### Table of formation energy and volume per atom for crystals that contain aluminium

Table 1 lists the formation energy and volume per atom of 10 crystals that contain aluminium. I calculated all values with PBEsol in VASP.

\begin{tabular}{lrr}
\hline
crystal & formation energy (eV/atom) & volume per atom (Å³) \\
\hline
YVAl6 (Cmcm) & -0.222 & 16.7 \\
Ti3TaAl8 (Cm) & -0.395 & 15.6 \\
Al2Ga4AsP5 (P1) & -0.430 & 20.6 \\
Al7As6P (R3m) & -0.450 & 22.6 \\
Ta2AlC (R-3m) & -0.456 & 14.4 \\
ZrHfAl2Au2 (P-62m) & -0.645 & 18.0 \\
Ti3AlN (Pm-3m) & -1.053 & 13.7 \\
Sc2Al2InN5 (Imm2) & -1.251 & 10.4 \\
MgTiAl2O6 (P4/mmm) & -2.481 & 9.3 \\
ScAl2GaO6 (R3) & -2.937 & 9.5 \\
\hline
\end{tabular}

I observe a general tendency for the formation energy to be higher in crystals whose volume per atom is larger, with some exceptions. An exception is Al7As6P: its volume per atom of 22.6 Å³ is larger than that of YVAl6 (16.7 Å³), but its formation energy is lower, -0.450 eV/atom compared with -0.222 eV/atom.